## Computed change in volume per atom, distance to the site's neighbours and substitution energy for point defects in crystals that contain carbon

Below are 8 point defects in crystals that contain carbon, each with its change in volume per atom, distance to the site's neighbours and substitution energy as calculated with MACE-MPA-0 in MACE 0.3.16.

```
crystal,crystal structure,defect,change in volume (%),mean distance to neighbours (Å),substitution energy (eV)
SiC,P3m1,"Te-doped, cell of 40 atoms",1.87,2.06,5.02
Ti3SiC2,P6_3/mmc,"P-doped, cell of 48 atoms",1.70,2.30,1.16
Hf2TiCN2,P-3m1,"Sn-doped, cell of 24 atoms",0.48,2.29,5.88
Nb2CN,P-6m2,"B-doped, cell of 48 atoms",0.36,2.29,0.47
Si2GeC,Pmn2_1,"Ga-doped, cell of 32 atoms",0.21,2.03,-0.25
Y2MgC2,P-6m2,"Au-doped, cell of 35 atoms",-0.25,2.24,-0.27
LaB4C2,Amm2,"Zr-doped, cell of 28 atoms",-0.40,3.00,2.95
MgZrInC,P-6m2,"O-doped, cell of 32 atoms",-1.44,2.33,-4.51
```

Sn-doped Hf2TiCN2 has the highest substitution energy in the table, at 5.88 eV, and O-doped MgZrInC the lowest, at -4.51 eV. The table shows a tendency for the substitution energy to increase along with the change in volume per atom. B-doped Nb2CN departs from this tendency: its change in volume per atom is larger than that of Zr-doped LaB4C2 (0.36 % against -0.40 %), yet its substitution energy is lower (0.47 eV against 2.95 eV).

The defect energies refer to neutral defects, with atoms exchanged with the pure elements.